Crystals that contain tin: calculated formation energy and volume per atom

The values in the table were obtained from LDA calculations in SIESTA and cover the formation energy and volume per atom of 11 crystals that contain tin.

```json
[
  {"crystal": "ZnSnN2", "structure": "Pna2_1", "formation energy (eV/atom)": -0.4285, "volume per atom (Å³)": 13.2},
  {"crystal": "Cu3Sn", "structure": "P-6m2", "formation energy (eV/atom)": 0.3962, "volume per atom (Å³)": 14.4},
  {"crystal": "CoSn", "structure": "CsCl type", "formation energy (eV/atom)": 0.1439, "volume per atom (Å³)": 14.5},
  {"crystal": "MgSnO2", "structure": "R3m", "formation energy (eV/atom)": -2.0169, "volume per atom (Å³)": 14.7},
  {"crystal": "Nb3SnS8", "structure": "R3m", "formation energy (eV/atom)": -0.9895, "volume per atom (Å³)": 19.1},
  {"crystal": "SnC", "structure": "P6_3/mmc", "formation energy (eV/atom)": 1.4099, "volume per atom (Å³)": 19.6},
  {"crystal": "Si4Ge5Sn", "structure": "R3m", "formation energy (eV/atom)": 0.0574, "volume per atom (Å³)": 22.5},
  {"crystal": "TiSnSe4", "structure": "P2_1/m", "formation energy (eV/atom)": -0.7380, "volume per atom (Å³)": 23.2},
  {"crystal": "Zn4SnTe4Se", "structure": "P4mm", "formation energy (eV/atom)": 0.1092, "volume per atom (Å³)": 25.2},
  {"crystal": "MgSnAsP", "structure": "R3m", "formation energy (eV/atom)": -0.2398, "volume per atom (Å³)": 26.0},
  {"crystal": "Sn2Te", "structure": "Cmcm", "formation energy (eV/atom)": -0.0130, "volume per atom (Å³)": 34.7}
]
```

Comparing the volume per atom with the formation energy gave no clear pattern for the crystals in the table. In this set, the volume per atom was largest for Sn2Te, with 34.7 Å³, and smallest for ZnSnN2, with 13.2 Å³.